Calculated shear modulus, maximum zone-centre phonon frequency without LO shift, minimum optical phonon frequency and Poisson's ratio for crystals that contain oxygen

This table contains calculated values of the shear modulus, maximum zone-centre phonon frequency without LO shift, minimum optical phonon frequency and Poisson's ratio for 16 crystals that contain oxygen. The calculations were made with SevenNet-l3i5 in SevenNet.

```
crystal     structure  shear modulus (GPa)  max. phonon at Γ, no LO shift (cm⁻¹)  min. optical phonon at Γ (cm⁻¹)  Poisson's ratio
Zr2NbSiO8        Cmmm                 94.5                                   738                            67.24           0.3051
Ba2TiSnO6       Fm-3m                 92.4                                   727                           116.37           0.2440
SrHf2PbO6       Fm-3m                 89.4                                   821                          −151.20           0.2700
NaHf2BiO6       Fm-3m                 74.7                                   878                          −266.80           0.3075
Y2ScAlO6          R-3                 68.3                                   688                           105.07           0.2911
In2O3            R-3c                 57.7                                   570                           116.97           0.3300
Sc3AlCd2O8       R-3m                 55.1                                   628                           115.12           0.3286
MgCdSn2O6          R3                 54.9                                   596                           110.01           0.3173
Ca2SnTeO6        C2/m                 54.3                                   620                           −25.25           0.3214
NbBiO4           Cmmm                 53.3                                   708                          −153.41           0.3327
HfNbSi2O8          P2                 51.2                                   843                            87.47           0.3754
LaTi2BiO6      P4/mmm                 42.5                                   645                           −93.39           0.3764
Ti2S2O          P-6m2                 41.9                                   460                            71.83           0.3270
Sc3ZnO          Pm-3m                 36.9                                   350                           −36.25           0.3126
Mg2Pt3O8         R-3m                 31.3                                   626                           117.18           0.3775
CaZn3O4          P3m1                 23.4                                   577                            28.81           0.3993
```

The shear modulus ranges from 23.4 GPa for CaZn3O4 to 94.5 GPa for Zr2NbSiO8. Crystals with a higher shear modulus tend to have a lower Poisson's ratio.

In2O3 does not follow this tendency. Compared with Sc3ZnO, it has the higher shear modulus (57.7 GPa against 36.9 GPa), but the higher Poisson's ratio (0.3300 against 0.3126). The tendency is likewise not followed by NbBiO4 when compared with Ti2S2O. With 53.3 GPa against 41.9 GPa, the shear modulus of NbBiO4 is higher, while its Poisson's ratio of 0.3327 is higher than the Poisson's ratio of 0.3270 found for Ti2S2O. A negative value in the table denotes an imaginary phonon frequency. Such a frequency indicates that the structure is not stable in this form.